**Mean nearest-neighbour distance and surface energy computed for films with (110) faces**

For 14 films with (110) faces, mean nearest-neighbour distance and surface energy were calculated with CHGNet 0.3.0 using the chgnet package and are tabulated below.

```
crystal       crystal structure    film  mean nearest-neighbour distance (Å)  surface energy (J/m²)
FeNi(110)                P4/mmm   3.5 Å                                 2.48                  1.623
Cu(110)                     fcc   6.3 Å                                 2.49                  1.141
Mg3ZnO4(110)             P4/mmm   4.2 Å                                 2.11                  0.733
ZrO2(110)              I4_1/amd   7.1 Å                                 2.02                  1.332
Mo(110)                     bcc   8.9 Å                                 2.66                  1.930
PbSe(110)             rock salt  15.4 Å                                 3.00                  0.167
SiO2(110)                   I-4  18.8 Å                                 1.61                  1.581
Fe(110)                     bcc  12.0 Å                                 2.45                  1.160
Al3Co(110)               P4/mmm   3.9 Å                                 2.48                  0.971
VMn2Si(110)             Heusler   5.9 Å                                 2.38                  1.421
InP(110)            zinc blende   8.4 Å                                 2.51                  0.196
Ta(110)                     bcc   7.0 Å                                 2.80                  1.950
NaC(110)               I4_1/acd   9.5 Å                                 1.90                  0.331
Co(110)                     fcc   4.9 Å                                 2.38                  1.744
```

At 1.950 J/m², the surface energy of Ta(110) is the highest surface energy in the table. At 0.167 J/m², that of PbSe(110) is the lowest surface energy. No clear link between surface energy and mean nearest-neighbour distance appears in these data.